We calculated minimum direct gaps for 9 crystals of three elements with PBE, using Elk, and put the results in the table below. The geometries come from an earlier relaxation with PBEsol. Just to be clear, the mean atomic mass comes from the formula, not from the calculations.

| crystal | structure | mean atomic mass (u) | minimum direct gap (eV) |
|---|---|---|---|
| Cd3TeSe2 | P3m1 | 104 | 0.171 |
| Cd4Te3Se | P-4m2 | 114 | 0.622 |
| Ga3As2P | I-4m2 | 65 | 0.899 |
| CaCd2P2 | P-3m1 | 65 | 0.974 |
| GaInP2 | P-4m2 | 62 | 0.990 |
| LiBeSb | P6_3mc | 46 | 1.214 |
| BaSnO3 | cubic perovskite | 61 | 1.396 |
| AlCuO2 | R-3m | 31 | 2.594 |
| CaTiO3 | P4mm | 27 | 2.877 |

Mean atomic mass and minimum direct gap mostly pull in opposite directions in this table. One exception is Cd4Te3Se against Cd3TeSe2: Cd4Te3Se has the higher mean atomic mass (114 u versus 104 u), but its minimum direct gap is larger, 0.622 eV versus 0.171 eV. CaTiO3 has the largest minimum direct gap here, 2.877 eV. At the other end is Cd3TeSe2, with 0.171 eV. Of the crystals listed, 3 contain oxygen. Their minimum direct gap averages 2.289 eV, against 0.812 eV for the remaining ones.